Below are 9 crystals of space group Pm. The densities of states near the Fermi level in the table come from revTPSS calculations run in VASP 6.6.1. Before these calculations, the structures had been relaxed with PBEsol. The mean atomic mass is given by the composition, so it does not come out of the calculations.

```
crystal,mean atomic mass (u),DOS within 0.2 eV of the Fermi level (states/eV per atom)
Ni3Ag3Mo2,86.45,0.82
HfPt4Si3,130.38,0.36
Co2NiPdGe4,71.69,0.31
CoPt3SiGe3,111.27,0.30
CoPd3SiGe3,78.02,0.28
NiPd2IrSi4,72.01,0.23
In4AsPN2,74.15,0.15
Ga4AsPN2,51.60,0.11
Al4AsPN2,30.23,0.08
```

There is a tendency for the mean atomic mass to be higher where the density of states near the Fermi level is higher. An exception to this is Co2NiPdGe4 compared with CoPd3SiGe3. Its density of states near the Fermi level is higher (0.31 states/eV per atom against 0.28 states/eV per atom), and still its mean atomic mass (71.69 u) is lower than that of CoPd3SiGe3 (78.02 u). The density of states near the Fermi level rises steadily down the group in Al4AsPN2 0.08 states/eV per atom, Ga4AsPN2 0.11 states/eV per atom, In4AsPN2 0.15 states/eV per atom.